## Calculated density of states near the Fermi level and Fermi velocity for crystals of three elements

We run PBE calculations in FLEUR MaX-R8.1 on 13 crystals of three elements and collect their density of states near the Fermi level and Fermi velocity in the table below. The geometry comes from another method: we relax each crystal structure with PBEsol before computing anything else. We work out the mean atomic mass from the formula, so it isn't a result of the calculations.

| crystal | mean atomic mass (u) | DOS within 0.2 eV of the Fermi level (states/eV per atom) | mean Fermi velocity (×10⁵ m/s) |
|---|---|---|---|
| Al2CuAg (P3m1) | 56 | 0.272 | 8.63 |
| Al2CuPt (P2/m) | 78 | 0.322 | 7.39 |
| GaAlAs2 (P4/mmm) | 62 | 0.497 | 6.94 |
| ZrZn2Al (P4/mmm) | 62 | 0.327 | 6.09 |
| ZnSiN2 (P-6m2) | 30 | 0.273 | 5.15 |
| TiNbSi2 (Pmm2) | 49 | 0.582 | 4.60 |
| TiNbMo2 (P2/m) | 83 | 1.131 | 3.96 |
| TaNbC (P3m1) | 95 | 0.295 | 3.50 |
| MnMo2Si (Heusler) | 69 | 1.025 | 3.28 |
| NbMoN2 (P3m1) | 54 | 0.597 | 3.17 |
| CoCuPt2 (P2/m) | 128 | 1.155 | 2.96 |
| Co2CuMo (P4/mmm) | 69 | 1.111 | 2.60 |
| Mn2PtMo (F-43m) | 100 | 1.127 | 2.51 |

If we scan the density of states near the Fermi level column, CoCuPt2 comes out on top and Al2CuAg ends up at the bottom. Density of states near the Fermi level and Fermi velocity tend to pull in opposite directions here: a higher density of states near the Fermi level usually comes with a lower Fermi velocity. Take GaAlAs2 and TaNbC. The density of states near the Fermi level of GaAlAs2 is higher, 0.497 states/eV per atom against 0.295 states/eV per atom, but its Fermi velocity, 6.94 ×10⁵ m/s, is higher than that of TaNbC, 3.50 ×10⁵ m/s. The density of states near the Fermi level doesn't separate Al2CuAg from ZnSiN2 (0.272 states/eV per atom against 0.273 states/eV per atom), but the Fermi velocity does: 8.63 ×10⁵ m/s against 5.15 ×10⁵ m/s.